The table below lists the net spin moments per atom of 10 crystals of four elements, calculated with LDA in SIESTA 5.4.2. All crystal structures had first been relaxed with PBE, and the calculations were then carried out on those structures. Unlike the other columns, the mean atomic mass is not calculated but simply read off from the formula.

| crystal | structure | mean atomic mass (u) | net moment per atom (μB) |
|---|---|---|---|
| InTlCo2Cu2 | P-6m2 | 94 | 0.4 |
| Co2Cu4PdPt | P4mm | 84 | 0.5 |
| Ti2TaCo8W | P3m1 | 78 | 0.2 |
| RbBaFe4As4 | Cmmm | 75 | 0.1 |
| Sc2FeCoRh2 | C2/m | 68 | 0.4 |
| Sc4Fe3CoRh4 | P2/m | 68 | 0.6 |
| MnFeCoNi2 | Pm | 57 | 1.6 |
| MnFeCoNi2 | Pc | 57 | 1.6 |
| ZrCrMo4N6 | P3m1 | 51 | 0.1 |
| Li2TaOsO6 | R3 | 48 | 0.2 |

If we separate out the 7 crystals that contain cobalt, their mean net spin moment per atom comes to 0.8 μB, compared with 0.1 μB for the others. The mean atomic mass does not appear to follow the net spin moment per atom in any clear way across this table.